# Table of lattice parameter c, density and volume per atom for crystals of space group Cmcm that contain bismuth

Using UPET with PET-OMAD-S, we calculated the lattice parameter c, density and volume per atom of 6 crystals of space group Cmcm that contain bismuth. The table summarises these values.

| crystal | c (Å) | density (g/cm³) | volume per atom (Å³) |
|---|---|---|---|
| K2AuBi | 6.547 | 5.878 | 34.192 |
| SrBi | 4.730 | 6.889 | 35.749 |
| SrBiIO2 | 5.739 | 6.732 | 22.473 |
| YBiSeO2 | 5.417 | 7.760 | 17.498 |
| CaBi2 | 4.500 | 8.515 | 29.774 |
| BiPO4 | 7.200 | 6.303 | 13.345 |

The highest density in the table belongs to CaBi2 (8.515 g/cm³). The lowest density belongs to K2AuBi (5.878 g/cm³). Crystals with a larger lattice parameter c mostly have a lower density, although this is a tendency rather than a strict rule. An exception appears with YBiSeO2 and SrBi. The density of YBiSeO2 is higher (7.760 g/cm³, against 6.889 g/cm³ for SrBi), even though YBiSeO2 has the larger lattice parameter c (5.417 Å, against 4.730 Å).